Below are ionisation energy, electron affinity and minimum direct gap of 10 films that contain germanium. All values were calculated in GPAW 26.7.0 with HSE06@PBE. Before these calculations, each structure was relaxed with PBE.

| crystal | crystal structure | film | ionisation energy (eV) | electron affinity (eV) | minimum direct gap (eV) |
|---|---|---|---|---|---|
| GeO2(0001) | P3_121 | 9.6 Å | 9.62 | 4.53 | 5.15 |
| GeSn2Te2Se(010) | P2_1/m | 6.5 Å | 4.84 | 3.90 | 1.14 |
| GeSnN2(010) | Ima2 | 3.9 Å | 5.47 | 3.62 | 2.13 |
| Si2Ge3Sn(010) | Imm2 | 18.4 Å, H-capped | 4.47 | 3.51 | 1.06 |
| Si4Ge(100) | C2/m | 11.3 Å, H-capped | 5.14 | 3.37 | 1.81 |
| SiGe3(11-20) | R3m | 12.0 Å, H-capped | 4.72 | 3.34 | 1.50 |
| SiGe(100) | Pmna | 4.0 Å, H-capped | 5.44 | 2.73 | 2.71 |
| GeSiC2(110) | I-42d | 9.5 Å, H-capped | 5.39 | 2.30 | 3.09 |
| Ba6SiGeI4(010) | Fdd2 | 7.1 Å | 2.80 | 1.83 | 0.99 |
| MgGeO3(0001) | R-3 | 18.6 Å | 7.15 | 1.83 | 5.40 |

Averaged over the 3 crystals that contain tin, the electron affinity is 3.68 eV. Over the others it is 2.85 eV. No clear link between electron affinity and ionisation energy appears in these data.